## On the volume per atom and shear modulus of crystals of three elements

PBE calculations in the unnamed code give the volume per atom and shear modulus shown below for 17 crystals of three elements. The mean atomic mass is not a calculated result but follows from the formula.

```
crystal   structure  volume per atom (Å³)  shear modulus (GPa)  mean atomic mass (u)
LiCuCl2        P3m1                20.416                   10                  35.3
Li4CdP2        R-3m                19.187                   17                  28.9
ZrSiO4        F-43m                23.735                   20                  30.6
ZrSnS4         Imma                24.471                   22                  56.4
Eu2TeS       P4/mmm                30.365                   29                 115.9
NaZrS2          R3m                20.306                   31                  44.6
ZnCdP4         F222                20.865                   31                  50.3
VAgO3         Fd-3m                12.388                   31                  41.4
Si4GeSn3       Fmm2                26.161                   38                  67.6
Pt2SiGe        Pmma                15.641                   65                 122.7
AlIn2N3          Cm                14.038                   69                  49.8
AlBP2          P3m1                16.144                   71                  24.9
YTaO4          P2_1                12.155                   80                  55.6
Sc3Ga2N5       Immm                10.812                   99                  34.4
Sc4In3N7       C2/m                12.158                  112                  44.5
WSO6         P4/mmm                12.414                  119                  39.0
TiMo2N3       P-3m1                 9.939                  218                  47.0
```

Broadly, a crystal with a higher shear modulus has a smaller volume per atom. An exception: Si4GeSn3 has the higher shear modulus (38 GPa against 17 GPa for Li4CdP2) but a larger volume per atom (26.161 Å³ against 19.187 Å³).

Compared with LiCuCl2, Eu2TeS too has a higher shear modulus (29 GPa to 10 GPa) and yet a larger volume per atom (30.365 Å³ to 20.416 Å³). With 218 GPa, TiMo2N3 tops the table in shear modulus. At the bottom is LiCuCl2, with 10 GPa. Averaged over the 4 crystals that contain nitrogen, the shear modulus is 124 GPa. For the rest it is 43 GPa.